Listed below are the volume per atom, maximum zone-centre phonon frequency without LO shift and formation energy of 13 crystals that contain tantalum, as calculated in SevenNet 0.13.0 with SevenNet-0. Whether each of these crystals can actually be prepared is not determined by calculations of this type, and several exist only on paper.

```
crystal             volume per atom (Å³)  max. phonon at Γ, no LO shift (cm⁻¹)  formation energy (eV/atom)
ScTaNb2Mn2 (Imm2)                  16.67                                249.15                      0.0406
TaVPC (P-6m2)                      15.65                                548.78                      0.0249
Ta3NbAl12 (Im-3m)                  16.00                                311.53                     −0.3814
TaPt6Mo (P-6m2)                    15.83                                138.13                     −0.5390
TaMnMoP3 (R3)                      13.82                                336.44                     −0.6439
Na2TaNbSe6 (R3)                    25.78                                266.48                     −0.7288
LiTaSe2 (P6_3/mmc)                 18.48                                224.93                     −0.9783
TaNb3N4 (Imm2)                     10.95                                509.33                     −1.0336
TaBi2SbO8 (Cm)                     14.16                                852.58                     −1.8355
TaNbH2O6 (R32)                      9.12                               1500.37                     −1.9493
TaNO (P2_1/c)                      10.92                                729.65                     −1.9692
ScTaN2F2 (P-4m2)                   11.42                                628.62                     −2.2115
YScTa2O8 (Cm)                      13.41                                900.50                     −3.1787
```

The volume per atom ranges from 9.12 Å³ for TaNbH2O6 to 25.78 Å³ for Na2TaNbSe6. As a general tendency, rather than a rule, the crystals with a larger volume per atom are those with a lower maximum zone-centre phonon frequency without LO shift. TaBi2SbO8 departs from this tendency: its volume per atom is larger than that of TaNb3N4 (14.16 Å³ against 10.95 Å³), yet its maximum zone-centre phonon frequency without LO shift is higher (852.58 cm⁻¹ against 509.33 cm⁻¹). The 3 crystals that contain nitrogen have a mean volume per atom of 11.10 Å³, against 15.89 Å³ for the remaining crystals.